We calculate the volume per atom, density and band gap of 17 crystals of space group Cmc2_1 with rVV10, using the unnamed plane-wave code, and collect the values in the table below.

```
crystal   volume per atom (Å³)  density (g/cm³)  band gap (eV)
PNF2                      13.7              2.5          5.402
CrH2O2                     9.3              3.1          0.273
AsNF2                     15.2              3.5          2.524
GaInS3                    23.1              4.0          1.265
In2S3                     24.7              4.4          0.819
GaInSeS2                  24.3              4.5          0.938
AlGaO3                    10.3              4.7          2.764
GeO                       15.6              4.7          1.811
ScInTe3                   33.9              5.3          0.296
GeSnO2                    17.1              5.4          1.507
SrSnO2                    17.5              5.6          0.984
In2Te3                    35.3              5.8          0.000
SnO                       18.8              6.0          1.344
GaInO3                    12.9              6.0          1.175
BaSnO2                    19.7              6.1          1.357
CdSnO2                    15.9              6.9          0.268
SnPbO2                    18.8              7.9          1.427
```

We find no clear link between the volume per atom and the density in this set. Density is the mean atomic mass divided by the volume per atom. With the mass in u and the volume in Å³, multiplying by 1.6605 gives the density in g/cm³.